# Table: density of states near the Fermi level and mean nearest-neighbour distance of crystals that contain arsenic

For 15 crystals that contain arsenic, we calculated the density of states near the Fermi level and mean nearest-neighbour distance with r2SCAN, using the unnamed code. The results are collected in the following table. No calculation is involved in the mean atomic mass. It is fixed by the formula.

| crystal | structure | DOS within 0.2 eV of the Fermi level (states/eV per atom) | mean nearest-neighbour distance (Å) | mean atomic mass (u) |
|---|---|---|---|---|
| AlGa3Bi2As2 | Cmm2 | 0.017 | 2.560 | 100.49 |
| AlGa3AsN3 | Cm | 0.027 | 2.008 | 44.14 |
| AlB2AsP2 | P3m1 | 0.092 | 2.077 | 30.91 |
| In5As3N2 | R3m | 0.124 | 2.361 | 82.69 |
| CuPbAs | P4_2/mmc | 0.178 | 2.501 | 115.22 |
| GaInAsN | P3m1 | 0.221 | 2.244 | 68.37 |
| AlBiAsP | R3m | 0.258 | 2.545 | 85.46 |
| VAlAsN | P3m1 | 0.291 | 2.046 | 41.71 |
| ZrHfAsC | P4/mmm | 0.304 | 2.547 | 89.16 |
| AlSbAs2 | P-4m2 | 0.315 | 2.552 | 74.65 |
| Nb2AsC | P6_3/mmc | 0.326 | 2.342 | 68.19 |
| InAs | NiAs type | 0.353 | 2.856 | 94.87 |
| Ga2AsP | R-3m | 0.458 | 2.584 | 61.34 |
| In2AsP | R-3m | 0.512 | 2.775 | 83.88 |
| KPbAs | P4_2/mmc | 0.527 | 2.994 | 107.07 |

On the whole, a higher density of states near the Fermi level tends to come with a larger mean nearest-neighbour distance. An exception: VAlAsN has a density of states near the Fermi level of 0.291 states/eV per atom and AlGa3Bi2As2 one of 0.017 states/eV per atom, so the density of states near the Fermi level of VAlAsN is higher. Even so, the mean nearest-neighbour distance of VAlAsN (2.046 Å) is smaller than that of AlGa3Bi2As2 (2.560 Å). Averaged over the 6 crystals that contain aluminium, the density of states near the Fermi level is 0.167 states/eV per atom. For the remaining crystals the mean is 0.334 states/eV per atom. KPbAs has the highest density of states near the Fermi level of all entries (0.527 states/eV per atom), while AlGa3Bi2As2 has the lowest (0.017 states/eV per atom).